Band gaps of crystals of space group Pnma

The band gaps shown for the following 8 crystals of space group Pnma were obtained by calculation, with r2SCAN as the method and GPAW 26.7.0 as the code. The column for mean atomic mass needs no calculation, since the formula determines it.

| crystal | band gap (eV) | mean atomic mass (u) |
|---|---|---|
| PbHBrO | 3.6 | 76.0 |
| HfO2 | 3.9 | 70.2 |
| CdSnO3 | 1.6 | 55.8 |
| YAl3Ni | 0.0 | 45.7 |
| CrP | 0.0 | 41.5 |
| ZrO2 | 4.9 | 41.1 |
| K2ZrO3 | 4.4 | 36.2 |
| TiO2 | 3.6 | 26.6 |

The band gap changes direction along the group series TiO2 3.6 eV, ZrO2 4.9 eV, HfO2 3.9 eV. In this table, the mean atomic mass and the band gap show no clear relation to each other. Compare CrP (mean atomic mass 41.5 u, band gap 0.0 eV) with ZrO2 (mean atomic mass 41.1 u, band gap 4.9 eV): the first property is nearly equal, the second is not.